Computed maximum zone-centre phonon frequency without LO shift and volume per atom for crystals of space group Pmm2

The maximum zone-centre phonon frequency without LO shift and volume per atom reported here for 15 crystals of space group Pmm2 are calculated values. I obtained them with PBE, as implemented in VASP, and list them in the table.

```
crystal,"max. phonon at Γ, no LO shift (cm⁻¹)",volume per atom (Å³)
VWCN,668.3,9.7
YScAl2N4,684.1,10.9
KLiTa2O6,833.2,12.9
Sc3GaN4,642.3,13.1
Ca2ZrTiO6,745.1,13.8
NiIrW2,220.7,14.4
BaSrZr2O6,723.8,14.9
ScCuSeO,410.3,16.4
Ca2Li2AsP,463.2,20.9
MgZn3S4,359.1,20.9
LiInTeO,400.5,22.0
Sr2Li2AsP,409.6,23.5
AlGaSbP,379.4,25.2
PbSnS2,129.7,26.4
SrCdPCl,286.8,27.3
```

Of the crystals in the table, SrCdPCl has the largest volume per atom, 27.3 Å³, and VWCN has the smallest, 9.7 Å³. As a rule, though not without exception, a crystal with a higher maximum zone-centre phonon frequency without LO shift has a smaller volume per atom here. This does not hold for Sr2Li2AsP and NiIrW2. Although Sr2Li2AsP has the higher maximum zone-centre phonon frequency without LO shift (409.6 cm⁻¹ against 220.7 cm⁻¹), its volume per atom (23.5 Å³) is larger than that of NiIrW2 (14.4 Å³). Although the maximum zone-centre phonon frequency without LO shift is almost equal for ScCuSeO (410.3 cm⁻¹) and Sr2Li2AsP (409.6 cm⁻¹), the volume per atom is 16.4 Å³ for the former and 23.5 Å³ for the latter. Splitting the table, the 3 crystals that contain nitrogen average 11.2 Å³ in volume per atom, while the others average 19.9 Å³.